Below are calculated volume per atom and band gap for 9 crystals of space group P4/m. The values come from PBE calculations run in SIESTA 5.4.2.

| crystal | volume per atom (Å³) | band gap (eV) |
|---|---|---|
| Sr4ZrHf3O12 | 14.016 | 3.88 |
| Sr4Zr3HfO12 | 14.131 | 3.66 |
| Na2SnPbI6 | 45.584 | 1.11 |
| Na2TaNbO6 | 12.285 | 1.82 |
| Li2TaNbO6 | 11.539 | 1.91 |
| Tl2SnPbI6 | 46.484 | 1.09 |
| Li2SnPbI6 | 44.842 | 1.13 |
| TaNbAg2O6 | 12.531 | 1.31 |
| Li5LaSi4 | 17.718 | 0.00 |

Where the volume per atom is larger, the band gap is usually smaller. Sr4ZrHf3O12 and Na2TaNbO6 do not follow this: Sr4ZrHf3O12 has the larger volume per atom (14.016 Å³ against 12.285 Å³), but its band gap is larger (3.88 eV against 1.82 eV). The mean volume per atom is 45.637 Å³ for the 3 crystals that contain lead and 13.703 Å³ for all others.